Below are 8 crystals of space group Imm2 with their band gaps. The values were calculated with WC, using SIESTA. Before these calculations, the structures were relaxed with r2SCAN, a different method. The mean atomic mass is not an output of the calculations but is fixed by the formula.

\begin{tabular}{lrr}
\hline
crystal & band gap (eV) & mean atomic mass (u) \\
\hline
HfTaNbC3 & 0.0 & 81.40 \\
LaSc3S6 & 0.9 & 46.61 \\
HfTi2TaO8 & 0.0 & 48.60 \\
AlGa2SbAs2 & 0.4 & 73.01 \\
LaSc3O6 & 3.5 & 36.98 \\
LaSc3Se6 & 0.6 & 74.76 \\
GaIn4Bi2P3 & 0.0 & 103.99 \\
In3As2P & 0.0 & 87.55 \\
\hline
\end{tabular}

On the whole, the mean atomic mass is lower where the band gap is larger. Not every pair follows the tendency. LaSc3Se6 has a larger band gap than HfTi2TaO8 (0.6 eV against 0.0 eV), yet its mean atomic mass of 74.76 u is higher than the 48.60 u of HfTi2TaO8.